# Crystals of space group Im-3m: volume per atom, Debye temperature and linear thermal expansion coefficient at 300 K

Here we collect the volume per atom, Debye temperature and linear thermal expansion coefficient at 300 K of 11 crystals of space group Im-3m. The values come from calculations with PET-OMAD-S, run in UPET 0.3.1.

```
crystal   volume per atom (Å³)  elastic Debye temperature (K)  linear thermal expansion at 300 K (×10⁻⁶/K)
Y4CuIr3                   19.5                         228.12                                         10.3
TaW7                      15.9                         320.46                                          5.1
Sc3AlIr4                  15.4                         346.25                                          7.9
Sc4CuRu3                  16.0                         361.77                                          9.9
Al4Ni3Pt                  12.5                         368.86                                         13.5
ScAl3Ir4                  14.0                         404.49                                          7.6
Al4RuOs3                  13.3                         418.80                                          7.5
Ti4Fe3Re                  13.1                         445.32                                          8.3
Ru3OsSi4                  12.4                         489.51                                          9.4
TiRu4Si3                  12.6                         541.01                                          8.1
Al4Co3Os                  11.9                         558.45                                          8.6
```

There is an inverse trend between the volume per atom and the Debye temperature. Crystals with a larger volume per atom mostly show a lower Debye temperature. Al4RuOs3 and Al4Ni3Pt break the pattern. The volume per atom is 13.3 Å³ for Al4RuOs3 and 12.5 Å³ for Al4Ni3Pt. The Debye temperature is 418.80 K for Al4RuOs3 and 368.86 K for Al4Ni3Pt, so that of Al4RuOs3 is higher. Al4Ni3Pt and TiRu4Si3 have nearly the same volume per atom, 12.5 Å³ and 12.6 Å³. Their Debye temperature differs clearly: 368.86 K against 541.01 K. The mean Debye temperature is 488.92 K for the 3 crystals that contain osmium. It is 377.03 K for the remaining ones.